Elastic constant C11, density, Young's modulus and elastic constant C44 of crystals that contain rhodium

We calculated the elastic constant C11, density, Young's modulus and elastic constant C44 of 9 crystals that contain rhodium with PBEsol in the unnamed code, and the results are listed below.

| crystal | structure | C11 (GPa) | density (g/cm³) | Young's modulus (GPa) | C44 (GPa) |
|---|---|---|---|---|---|
| TiAlCuRh | P4mm | 247 | 7.343 | 185.12 | 102 |
| Nb6CoRh | Pm-3 | 399 | 9.189 | 237.59 | 67 |
| TiNbRhMo | F-43m | 399 | 9.202 | 252.61 | 78 |
| TiMnRh2 | Heusler | 281 | 9.203 | 218.65 | 108 |
| LaRh2 | cubic Laves | 198 | 10.521 | 137.89 | 68 |
| GaRh5P | P4/mmm | 341 | 10.619 | 246.81 | 100 |
| NiAgRh2 | I4/mmm | 282 | 11.390 | 202.87 | 103 |
| Cu2RhIr | P3m1 | 433 | 13.674 | 273.44 | 77 |
| Rh2WMo | P4/mmm | 624 | 14.048 | 426.45 | 206 |

The elastic constant C11 and the Young's modulus mostly go up together in this table: a higher elastic constant C11 usually comes with a higher Young's modulus. Not every crystal fits, though. Nb6CoRh has a higher elastic constant C11 than GaRh5P (399 GPa against 341 GPa), yet a lower Young's modulus (237.59 GPa against 246.81 GPa). Of all the crystals in the table, Rh2WMo has the highest elastic constant C11 at 624 GPa, while LaRh2 has the lowest elastic constant C11 at 198 GPa.